Calculated gap between filled and empty levels and outward shift of the neighbours for point defects in crystals that contain oxygen

For 10 point defects in crystals that contain oxygen, I calculated gap between filled and empty levels and outward shift of the neighbours with PBE in VASP, and the table collects them.

| crystal | crystal structure | defect | gap between filled and empty levels (eV) | mean outward shift of neighbours (Å) |
|---|---|---|---|---|
| ZnAl4CdO8 | F-43m | Al vacancy, cell of 27 atoms | 0.00 | 0.23 |
| Mg2ZnCdO4 | Cm | Zn vacancy (site 1 of 2), cell of 31 atoms | 0.00 | 0.23 |
| Cu2O | Cmme | Cu vacancy (site 1 of 2), +2.4% biaxial strain in the (110) plane, cell of 23 atoms | 0.00 | −0.06 |
| TaSbO5 | C2/m | Ta-on-Sb antisite, cell of 28 atoms | 2.05 | 0.00 |
| YAuO2 | P6_3/mmc | Y-on-Au antisite, −1.5% biaxial strain in the (0001) plane, cell of 32 atoms | 0.02 | 0.09 |
| SiGeSn2O8 | Immm | O vacancy (next to 1 Ge and 2 Sn), cell of 23 atoms | 0.42 | −0.07 |
| HfSn3O8 | Pmmm | O vacancy (site 4 of 4), cell of 23 atoms | 0.82 | −0.05 |
| Rb3AuO2 | R-3c | Rb vacancy, cell of 23 atoms | 0.00 | 0.29 |
| ZnCdSn2O6 | R3 | Cd vacancy, cell of 39 atoms | 0.00 | 0.06 |
| Rb3NbO8 | I-42m | O vacancy (5-fold site), cell of 23 atoms | 2.74 | −0.63 |

Mostly, the crystals with a larger outward shift of the neighbours show a smaller gap between filled and empty levels. Against the tendency, the Y-on-Au antisite in YAuO2 and the Cu vacancy in Cu2O stand the other way round in gap between filled and empty levels: the Y-on-Au antisite in YAuO2 has the larger outward shift of the neighbours (0.09 Å vs. −0.06 Å), but a gap between filled and empty levels of 0.02 eV, which is larger than 0.00 eV. Splitting the table, the 3 crystals that contain cadmium average 0.00 eV in gap between filled and empty levels, and the others 0.86 eV.